# Crystals that contain nitrogen: formation energy, maximum zone-centre phonon frequency without LO shift, volume per atom and minimum optical phonon frequency

All 9 crystals that contain nitrogen in the table were run through SevenNet 0.13.0 with SevenNet-0 to obtain their formation energy, maximum zone-centre phonon frequency without LO shift, volume per atom and minimum optical phonon frequency.

```
crystal	formation energy (eV/atom)	max. phonon at Γ, no LO shift (cm⁻¹)	volume per atom (Å³)	min. optical phonon at Γ (cm⁻¹)
Zr3CrN4 (Pm-3m)	-1.31	409.90	11.6	-131
Si3N4 (I-43d)	-1.06	916.23	9.7	258
ScAlB2N4 (P3m1)	-0.91	1172.82	9.0	62
Al4InBN6 (P3m1)	-0.91	1115.19	10.7	15
Nb3MoN4 (P-6m2)	-0.78	576.94	10.8	64
TaWCN (R3m)	-0.36	583.92	11.0	78
Mo4N3 (I4/mmm)	-0.35	546.66	11.3	-142
Ge5SnN8 (F-43m)	0.04	822.13	10.9	134
Ni4N (R-3m)	0.20	451.63	9.9	79
```

Looking down the volume per atom column, the values run from 9.0 Å³ for ScAlB2N4 to 11.6 Å³ for Zr3CrN4. Crystals with a larger volume per atom tend to have a lower maximum zone-centre phonon frequency without LO shift, though not in every case.

An exception is TaWCN against Ni4N. Its volume per atom is larger (11.0 Å³ against 9.9 Å³), yet its maximum zone-centre phonon frequency without LO shift is higher (583.92 cm⁻¹ against 451.63 cm⁻¹). Al4InBN6 and Nb3MoN4 have nearly the same volume per atom (10.7 Å³ and 10.8 Å³), but their maximum zone-centre phonon frequency without LO shift differs clearly: 1115.19 cm⁻¹ against 576.94 cm⁻¹. Imaginary frequencies are written as negative numbers in the phonon table. Any one of them shows that the structure is unstable in this form.